## Summary of calculated maximum atomic spin moment, density and mean nearest-neighbour distance in crystals of space group P4/mmm

We calculated the maximum atomic spin moment, density and mean nearest-neighbour distance of 7 crystals of space group P4/mmm with PBE, using VASP, and collect the results here.

| crystal | max. spin moment of an atom (μB) | density (g/cm³) | mean nearest-neighbour distance (Å) |
|---|---|---|---|
| AgRh | 0.75 | 11.0 | 2.73 |
| Mn2ZnAg | 3.46 | 7.8 | 2.70 |
| Ni9PdPt2 | 0.74 | 11.6 | 2.58 |
| Fe6NiCu | 2.60 | 8.1 | 2.47 |
| Ca2TaVO6 | 1.61 | 5.5 | 2.13 |
| FeCo2SnB | 0.85 | 8.6 | 2.10 |
| Ba2CoNiO5 | 2.44 | 6.4 | 2.09 |

The maximum atomic spin moment spans from 0.74 μB for Ni9PdPt2 to 3.46 μB for Mn2ZnAg. In general, crystals with a larger maximum atomic spin moment have a lower density, although the relation is only approximate. The trend does not hold for Mn2ZnAg and Ca2TaVO6. With 3.46 μB against 1.61 μB, Mn2ZnAg has the larger maximum atomic spin moment, and still its density, at 7.8 g/cm³, is higher than that of Ca2TaVO6, at 5.5 g/cm³.